Calculated density, density of states near the Fermi level and mean nearest-neighbour distance for crystals that contain aluminium

The following table gives calculated density, density of states near the Fermi level and mean nearest-neighbour distance for 8 crystals that contain aluminium. The calculations used PBEsol+SOC and were carried out with VASP 6.6.1.

| crystal | structure | density (g/cm³) | DOS within 0.2 eV of the Fermi level (states/eV per atom) | mean nearest-neighbour distance (Å) |
|---|---|---|---|---|
| NbAlC2 | P-6m2 | 5.59 | 0.12 | 2.1777 |
| TaAl3 | I4/mmm | 6.97 | 0.15 | 2.7088 |
| VAl3 | I4/mmm | 3.80 | 0.21 | 2.6443 |
| TiAl3 | I4/mmm | 3.43 | 0.44 | 2.6993 |
| LuAl2 | cubic Laves | 6.73 | 0.59 | 2.8687 |
| YAl2 | cubic Laves | 3.99 | 0.60 | 2.9190 |
| ScAl2 | cubic Laves | 3.08 | 0.61 | 2.8154 |
| LaAl2 | cubic Laves | 4.90 | 0.64 | 3.0131 |

- LaAl2 shows the highest density of states near the Fermi level in the set, 0.64 states/eV per atom, while NbAlC2 shows the lowest, 0.12 states/eV per atom.
- Across the table, the mean nearest-neighbour distance mostly rises with the density of states near the Fermi level, though not in every case.
- One case that departs from this is VAl3, whose density of states near the Fermi level of 0.21 states/eV per atom exceeds the 0.15 states/eV per atom of TaAl3, while its mean nearest-neighbour distance of 2.6443 Å is smaller than the 2.7088 Å of TaAl3.
- The density of states near the Fermi level shows no steady trend down the group in the series ScAl2 0.61 states/eV per atom, YAl2 0.60 states/eV per atom, LaAl2 0.64 states/eV per atom.